We look at 7 crystals of space group P3m1 that contain oxygen. Their elastic constant C44, transverse speed of sound and band gap were calculated with r2SCAN. The code was the unnamed code. The mean atomic mass is not a calculated result. It follows from the formula.

| crystal | C44 (GPa) | mean atomic mass (u) | transverse speed of sound (km/s) | band gap (eV) |
|---|---|---|---|---|
| Rb2KTa3O9 | 35.07 | 59.79 | 2.397 | 2.8 |
| Rb2KNb3O9 | 26.51 | 42.18 | 2.462 | 2.9 |
| Zn5CdS3O3 | 19.74 | 48.62 | 2.381 | 0.3 |
| Mg2ZnCdO4 | 31.97 | 36.30 | 2.804 | 1.5 |
| SrCeO3 | 58.92 | 55.15 | 2.359 | 2.2 |
| Rb2KTa2NbO9 | 28.72 | 53.92 | 2.190 | 2.8 |
| MgCdO2 | 25.98 | 42.18 | 2.473 | 1.3 |

There is a tendency here. A higher mean atomic mass mostly means a lower transverse speed of sound. The tendency does not hold for Rb2KTa3O9 and Rb2KTa2NbO9. The mean atomic mass is 59.79 u for Rb2KTa3O9 and 53.92 u for Rb2KTa2NbO9. The transverse speed of sound is 2.397 km/s for Rb2KTa3O9 and 2.190 km/s for Rb2KTa2NbO9, so higher for Rb2KTa3O9. The highest transverse speed of sound in the table belongs to Mg2ZnCdO4. The lowest belongs to Rb2KTa2NbO9.